Consider 9 crystals of three elements. For each of them, estimated Vickers hardness, Poisson's ratio and mean nearest-neighbour distance were calculated with r2SCAN+D3(BJ), using VASP, and the results are collected in the table.

| crystal | structure | estimated Vickers hardness (GPa) | Poisson's ratio | mean nearest-neighbour distance (Å) |
|---|---|---|---|---|
| Al3Sb2P | Imm2 | 6 | 0.262 | 2.4679 |
| In2SbAs | P-4m2 | 4 | 0.296 | 2.7008 |
| In2AsP | P-4m2 | 5 | 0.289 | 2.5747 |
| In3Sb2P | Imm2 | 4 | 0.286 | 2.6429 |
| GaInAs2 | P3m1 | 5 | 0.269 | 2.4945 |
| In3As2P | Imm2 | 5 | 0.289 | 2.5764 |
| Ga2AsP | P-4m2 | 8 | 0.229 | 2.3835 |
| Ga3AlN4 | P-43m | 17 | 0.266 | 1.9086 |
| Al4Sb3P | P-43m | 5 | 0.263 | 2.5112 |

Reading down the column, In2SbAs has the highest Poisson's ratio, 0.296, and Ga2AsP the lowest, 0.229. As a rule, though not without exceptions, a higher Poisson's ratio goes together with a larger mean nearest-neighbour distance in this table.

Compare Ga3AlN4 with Al3Sb2P. With 0.266 against 0.262, Ga3AlN4 has the higher Poisson's ratio, and still its mean nearest-neighbour distance is smaller: 1.9086 Å against 2.4679 Å. Splitting the table helps. For the 5 crystals that contain indium, the mean Poisson's ratio is 0.286, and for the remaining ones it is 0.255.